The mean nearest-neighbour distance, basal-plane phonon-limited resistivity at 300 K, electron–phonon coupling constant and electron mean free path at 300 K of crystals of space group P4/mmm that contain aluminium

Here we look at 12 crystals of space group P4/mmm that contain aluminium. For each one, the table gives the mean nearest-neighbour distance, basal-plane phonon-limited resistivity at 300 K, electron–phonon coupling constant and electron mean free path at 300 K as calculated with r2SCAN using the unnamed plane-wave code.

```
crystal   mean nearest-neighbour distance (Å)  basal-plane phonon-limited resistivity at 300 K (μΩ cm)  electron–phonon coupling λ  electron mean free path at 300 K (nm)
Al2PtRu                                2.6063                                                      2.7                         0.1                                     76
Al4CuIr5                               2.5551                                                      5.0                         0.2                                     41
AlGaIr2                                2.6022                                                      7.9                         0.2                                     38
AlNi5As                                2.3695                                                     13.8                         0.1                                     30
NbAl5Rh4                               2.5986                                                     10.9                         0.2                                     20
Al2CuRu                                2.5644                                                      7.9                         0.3                                     17
ZrTaAl2                                2.8846                                                     14.3                         0.4                                      9
AlGaRu2                                2.5887                                                      8.6                         0.4                                      7
TiAl2Rh                                2.7506                                                     20.2                         0.5                                      6
TaAl6Cu                                2.7457                                                     23.3                         0.9                                      5
Ti3AlCu2                               2.6994                                                     29.2                         0.5                                      4
Zr2TiAl                                3.0149                                                     50.0                         1.0                                      2
```

Next, compare mean nearest-neighbour distance and electron–phonon coupling constant. In this table, a larger mean nearest-neighbour distance usually goes along with a larger electron–phonon coupling constant. Exceptions do occur, such as Al2PtRu compared with Al2CuRu. With 2.6063 Å against 2.5644 Å, Al2PtRu has the larger mean nearest-neighbour distance, but its electron–phonon coupling constant (0.1) is smaller than that of Al2CuRu (0.3). A quick scan shows that the mean nearest-neighbour distance ranges from 2.3695 Å for AlNi5As up to 3.0149 Å for Zr2TiAl. Two crystals, TiAl2Rh and TaAl6Cu, have nearly equal mean nearest-neighbour distance (2.7506 Å, 2.7457 Å). Their electron–phonon coupling constant, on the other hand, is clearly different: 0.5 compared with 0.9.